# Formation energy and minimum optical phonon frequency for a set of crystals that contain zinc

This section collects formation energy and minimum optical phonon frequency for 9 crystals that contain zinc. The values are results of PBEsol calculations carried out with VASP. The mean atomic mass listed in the table is not a calculated result. It follows directly from the chemical formula.

| crystal | formation energy (eV/atom) | min. optical phonon at Γ (cm⁻¹) | mean atomic mass (u) |
|---|---|---|---|
| Na2HfZnO4 (C2/m) | −2.356 | 107.0 | 44.23 |
| MgZnSe2 (P6_3mc) | −0.921 | 34.0 | 61.91 |
| MgZn3Se4 (R3m) | −0.791 | 40.3 | 67.04 |
| Zn2SiGeN4 (Pc) | −0.634 | 131.3 | 35.94 |
| ZnCd7Se8 (P3m1) | −0.560 | 14.4 | 92.75 |
| KZnSb (P4/nmm) | −0.344 | 32.2 | 75.41 |
| Li2ZnAl (Heusler) | −0.108 | 136.0 | 26.56 |
| ZnIn2Ni (P-3m1) | −0.067 | 101.6 | 88.43 |
| ZnSiSb2 (P3m1) | 0.142 | 37.3 | 84.25 |

Among these crystals, Li2ZnAl has the highest minimum optical phonon frequency (136.0 cm⁻¹), while ZnCd7Se8 has the lowest (14.4 cm⁻¹). There is a general tendency for the mean atomic mass to be lower in crystals whose minimum optical phonon frequency is higher.

An exception is found in ZnIn2Ni and MgZnSe2. The minimum optical phonon frequency is 101.6 cm⁻¹ for ZnIn2Ni and 34.0 cm⁻¹ for MgZnSe2, so ZnIn2Ni has the higher minimum optical phonon frequency, while its mean atomic mass, 88.43 u, is higher than that of MgZnSe2, 61.91 u. Crystals that contain selenium, of which there are 3, show a mean minimum optical phonon frequency of 29.6 cm⁻¹, while the other crystals average 90.9 cm⁻¹.